The table lists the formation energy and net spin moment per atom of 11 crystals of three elements, calculated with PBE in VASP.

```
crystal,structure,formation energy (eV/atom),net moment per atom (μB)
V4FeSi,P4/mcc,-0.209,0.00
MnRhSi,Pnma,-0.566,1.16
MnAl2Tl3,P321,0.407,0.00
CoNi3Cu8,Pm-3m,0.492,0.14
Sr5Co14C10,Fmmm,0.209,0.00
Y4Ga5Ni9,R-3m,-0.571,0.00
YNiGe3,Cmmm,-0.580,0.00
Mn4NiSb2,I4/mcm,0.073,1.97
BaFe4Sn2,I4/mcm,-0.014,1.35
BaFe2P3,P-1,-0.424,0.30
Fe2CoPt,Pmmm,-0.087,1.91
```

No consistent trend connects the formation energy with the net spin moment per atom in the table. MnRhSi (−0.566 eV/atom) and Y4Ga5Ni9 (−0.571 eV/atom) are close in formation energy. Their net spin moments per atom, 1.16 μB and 0.00 μB, are not.